With revPBE in Quantum ESPRESSO, the band gaps were calculated for 8 crystals that contain nitrogen. The table collects the results. These calculations start from structures that had already been relaxed with PBE. No calculation is needed for the mean atomic mass, which follows from the formula alone.

| crystal | structure | mean atomic mass (u) | band gap (eV) |
|---|---|---|---|
| Ti5CN4 | R-3m | 30.7 | 0.00 |
| NbN | wurtzite | 53.5 | 0.00 |
| Hf3CN2 | Immm | 95.9 | 0.00 |
| ZrTaN2 | P-6m2 | 75.0 | 0.00 |
| AlIn3N4 | Pm | 53.4 | 0.40 |
| Hf3Si3N8 | P-6 | 52.3 | 2.32 |
| Si2GeN4 | Pm | 26.4 | 3.63 |
| Al3BN4 | Pm | 18.5 | 4.23 |

Sorting by mean atomic mass brings out a trend: the band gap is mostly smaller where the mean atomic mass is higher, even if not in every case. Against this tendency, AlIn3N4 has a higher mean atomic mass than Ti5CN4 (53.4 u against 30.7 u) but a larger band gap (0.40 eV against 0.00 eV).